Electronic permittivity, elastic constant C44, elastic constant C11 and longitudinal speed of sound of crystals that contain barium

We ran PBE calculations in the unnamed plane-wave code for 8 crystals that contain barium. The table shows the resulting electronic permittivity, elastic constant C44, elastic constant C11 and longitudinal speed of sound.

| crystal | structure | electronic relative permittivity | C44 (GPa) | C11 (GPa) | longitudinal speed of sound (km/s) |
|---|---|---|---|---|---|
| BaClF | P4/nmm | 2.9 | 18.11 | 67.9 | 3.83 |
| BaTiO3 | cubic perovskite | 6.7 | 119.36 | 282.6 | 7.15 |
| BaCaNCl | R3m | 5.1 | 20.09 | 79.7 | 4.37 |
| BaSe | rock salt | 5.2 | 15.66 | 80.0 | 3.63 |
| BaSrCa2N2Cl2 | R3m | 4.9 | 23.78 | 91.8 | 4.80 |
| BaF2 | fluorite | 2.3 | 23.16 | 87.4 | 4.24 |
| BaTe | rock salt | 5.9 | 11.25 | 66.8 | 3.19 |
| BaS | rock salt | 4.7 | 18.71 | 89.9 | 4.19 |

Knowing the elastic constant C11 of a crystal here does not tell much about its electronic permittivity. The electronic permittivity is highest for BaTiO3, with 6.7, and lowest for BaF2, with 2.3.